### Calculated effective electron mass, volume per atom and density for crystals that contain selenium

For 11 crystals that contain selenium, the table gives the effective electron mass, volume per atom and density as calculated with PBEsol in VASP.

| crystal | electron mass (mₑ) | volume per atom (Å³) | density (g/cm³) |
|---|---|---|---|
| BaMo2Se2O11 (Cmc2_1) | 2.1 | 15.32 | 4.5 |
| ZrZnCu2Se4 (I-42m) | 0.6 | 22.55 | 5.5 |
| Mg3ZnTeSe3 (Imma) | 0.5 | 21.32 | 4.9 |
| ZnBe3Se2S2 (P3m1) | 0.5 | 16.82 | 3.9 |
| Ba2CdSe2F2 (P-4m2) | 0.3 | 24.23 | 5.7 |
| NaLiSe2 (P6_3/mmc) | 0.3 | 21.57 | 3.6 |
| Cd4Pb2Te3Se3 (P3m1) | 0.2 | 34.38 | 6.0 |
| AlGa2InSe6 (Cm) | 0.2 | 23.08 | 5.4 |
| Zn2SeS (R3m) | 0.1 | 20.79 | 4.8 |
| Zn6Te2Se3S (P3m1) | 0.1 | 23.67 | 5.4 |
| Zn5Te4Se (I-4) | 0.1 | 26.75 | 5.7 |

On the whole, the volume per atom is larger where the density is higher. BaMo2Se2O11 goes against this tendency. Its density is higher than that of NaLiSe2 (4.5 g/cm³ against 3.6 g/cm³), yet its volume per atom, 15.32 Å³, is smaller than the 21.57 Å³ of NaLiSe2. Density is the mean atomic mass divided by the volume per atom. With the mass in u and the volume in Å³, multiplying by 1.6605 gives the density in g/cm³. Grouping the crystals helps here: the 4 that contain tellurium have a mean volume per atom of 26.53 Å³, the rest a mean of 20.62 Å³. Cd4Pb2Te3Se3 has the largest volume per atom in the table, 34.38 Å³, and BaMo2Se2O11 the smallest, 15.32 Å³.